**Electron affinity and ionisation energy across a set of films with (11-20) faces**

The table below lists the calculated electron affinity and ionisation energy of 7 films with (11-20) faces, obtained with r2SCAN in VASP.

| crystal | crystal structure | film | electron affinity (eV) | ionisation energy (eV) |
|---|---|---|---|---|
| LiTaO2(11-20) | P6_3/mmc | 4.3 Å | 3.1 | 3.21 |
| Na2PtC2(11-20) | P-3m1 | 6.8 Å | 3.5 | 3.65 |
| MgZnO2(11-20) | P-6m2 | 5.2 Å | 3.2 | 4.97 |
| Li2HCl(11-20) | R-3m | 5.0 Å | 1.3 | 5.34 |
| Hg5Te2S3(11-20) | R3m | 4.4 Å | 3.8 | 5.45 |
| ScInO3(11-20) | R3m | 5.1 Å | 3.8 | 6.17 |
| KMgNiIO6(11-20) | P312 | 5.2 Å | 5.7 | 6.19 |

Among these crystals, KMgNiIO6(11-20) has the highest ionisation energy at 6.19 eV, while LiTaO2(11-20) has the lowest at 3.21 eV. Broadly, crystals with a higher ionisation energy also tend to have a larger electron affinity. Not every crystal follows this pattern. Compare Li2HCl(11-20) and Na2PtC2(11-20), whose ionisation energy values are 5.34 eV and 3.65 eV, respectively. Although the ionisation energy of Li2HCl(11-20) is higher, its electron affinity (1.3 eV) is smaller than that of Na2PtC2(11-20) (3.5 eV). Although ScInO3(11-20) and KMgNiIO6(11-20) are almost identical in ionisation energy (6.17 eV versus 6.19 eV), they differ noticeably in electron affinity (3.8 eV versus 5.7 eV).